Computed Young's modulus and bulk modulus of selected crystals that contain aluminium

The table below lists the Young's modulus and bulk modulus of 10 crystals that contain aluminium, calculated with PET-OMAD-S in UPET.

| crystal | Young's modulus (GPa) | bulk modulus (GPa) |
|---|---|---|
| AlGaIn6As8 (Pm) | 67.2 | 54.6 |
| Al2GaIn2SbAs4 (Cm) | 73.6 | 56.7 |
| Al2GaSb2P (Cm) | 79.8 | 58.6 |
| AlGaIn4P6 (P1) | 85.8 | 69.6 |
| AlGa4As2P3 (Cm) | 104.7 | 73.0 |
| TiTaAl2 (Pmmm) | 174.2 | 128.1 |
| Ti6AlInC2 (Pmma) | 215.2 | 147.4 |
| YSc2AlGaIn3N8 (Cm) | 256.7 | 183.8 |
| Sc8AlInN10 (P2/m) | 342.0 | 196.1 |
| Sc6Al3GaN10 (Amm2) | 386.6 | 211.3 |

The bulk modulus is highest for Sc6Al3GaN10 and lowest for AlGaIn6As8, with values of 211.3 GPa and 54.6 GPa. The order of the crystals by Young's modulus matches their order by bulk modulus in every position. For the 3 crystals in the table that contain scandium, the mean bulk modulus comes to 197.1 GPa. The remaining crystals have a mean of 84.0 GPa.

The calculations say nothing about whether all of these crystals can be made. A number of them are known only in theory.